**Table of Fermi velocity and density of states near the Fermi level for crystals that contain tantalum**

This page collects the Fermi velocity and density of states near the Fermi level of 10 crystals that contain tantalum, as calculated with LAK in VASP 6.6.1. For the structures, we used geometries relaxed with PBE. The mean atomic mass depends only on the formula, so it is not an outcome of the calculations.

\begin{tabular}{lrrrr}
\hline
crystal & structure & mean Fermi velocity (×10⁵ m/s) & DOS within 0.2 eV of the Fermi level (states/eV per atom) & mean atomic mass (u) \\
\hline
TaWN2 & Imm2 & 5.42 & 0.34 & 98 \\
TaWC2 & R-3m & 7.92 & 0.35 & 97 \\
ZrTaN2 & P4/mmm & 9.19 & 0.40 & 75 \\
TaMoC2 & P4/mmm & 7.05 & 0.46 & 75 \\
TaWMo & Fmm2 & 7.12 & 0.47 & 154 \\
TiTaSi2 & Cmmm & 5.03 & 0.48 & 71 \\
TaGeSnC & Pmm2 & 5.14 & 0.51 & 96 \\
TaSiSnC & Pmm2 & 3.65 & 0.52 & 85 \\
TiTaRu2 & P4/mmm & 3.32 & 0.66 & 108 \\
TaNiWMo & F-43m & 3.07 & 0.99 & 130 \\
\hline
\end{tabular}

There is a general tendency here: where the Fermi velocity is higher, the density of states near the Fermi level is usually lower. One exception is ZrTaN2 against TaWN2: ZrTaN2 has the higher Fermi velocity (9.19 ×10⁵ m/s against 5.42 ×10⁵ m/s), yet its density of states near the Fermi level is higher, at 0.40 states/eV per atom compared with 0.34 states/eV per atom. The Fermi velocity ranges from 3.07 ×10⁵ m/s for TaNiWMo up to 9.19 ×10⁵ m/s for ZrTaN2.